# Density of states near the Fermi level, mean nearest-neighbour distance and work function, films that contain calcium

The density of states near the Fermi level, mean nearest-neighbour distance and work function of 13 films that contain calcium were calculated with PBEsol, using VASP, and are given in the table.

```
crystal         crystal structure                     film  DOS within 0.2 eV of the Fermi level (states/eV per atom)  mean nearest-neighbour distance (Å)  work function (eV)
Ca2N(11-20)                     –   9 Å, Ca at the surface                                                      0.339                                2.264               2.356
SrCaVO4(001)                    –  13 Å, Ca at the surface                                                      0.403                                2.076               2.592
CaMnZn2(100)               P4/nmm                    4.0 Å                                                      0.835                                2.670               2.727
Ca2La3(0001)                    –  15 Å, Ca at the surface                                                      2.285                                3.651               3.083
CaHg(110)                       –  10 Å, Hg at the surface                                                      0.752                                3.168               3.276
Ca2ZnAg(010)                 Amm2                    6.1 Å                                                      0.887                                2.858               3.302
CaMn2P2(11-20)              P-3m1                    5.6 Å                                                      0.601                                2.338               3.534
CaNi2P2(100)               I4/mmm                    5.8 Å                                                      0.462                                2.337               3.936
CaNi2Si2(100)              I4/mmm                    3.9 Å                                                      0.785                                2.354               3.960
CaIn(100)                  I4/mmm                   10.9 Å                                                      0.640                                3.177               4.002
CaIn2(11-20)             P6_3/mmc                    9.7 Å                                                      0.598                                3.035               4.024
CaCo2P2(100)               I4/mmm                    5.7 Å                                                      0.518                                2.280               4.052
CaSb2(010)                   Cmcm                    6.4 Å                                                      0.834                                3.066               4.052
```

- A higher density of states near the Fermi level generally goes with a larger mean nearest-neighbour distance here, though not in every case.
- Compare CaMnZn2(100) and CaIn(100). CaMnZn2(100) has a higher density of states near the Fermi level (0.835 states/eV per atom vs 0.640 states/eV per atom), but its mean nearest-neighbour distance is smaller: 2.670 Å vs 3.177 Å.
- Mean nearest-neighbour distance is largest for Ca2La3(0001) (3.651 Å) and smallest for SrCaVO4(001) (2.076 Å).